Using VASP 6.6.1 with PBE, we obtained the band gap and mean nearest-neighbour distance of 17 single layers, listed below.

| crystal | band gap (eV) | mean nearest-neighbour distance (Å) |
|---|---|---|
| Ga2Bi2Te2SeS3 | 0.300 | 2.5308 |
| Hf2Sn2Te4SeS3 | 0.000 | 2.6768 |
| Ta3TeS5 | 0.000 | 2.4781 |
| ScSbTe2S | 1.113 | 2.8236 |
| LaBiSe2O | 0.939 | 2.6161 |
| NbCrSe4 | 0.000 | 2.5285 |
| W3Se5S | 1.594 | 2.4908 |
| AlAs | 1.268 | 2.3631 |
| In4Te3S | 1.165 | 2.7539 |
| Bi2Sb2TeSe3S2 | 0.590 | 2.8268 |
| MgZnCd2Cl8 | 4.094 | 2.5475 |
| Zn2IN | 0.706 | 2.1648 |
| NbRuS4 | 0.000 | 2.3949 |
| HfPtTe2SeS | 0.000 | 2.5852 |
| Ge6SnPbSe5S3 | 1.033 | 2.5375 |
| MnPtSe2S2 | 0.426 | 2.4164 |
| GeBiSbTe3Se | 0.747 | 2.9848 |

Across these crystals, the band gap gives little guide to the mean nearest-neighbour distance.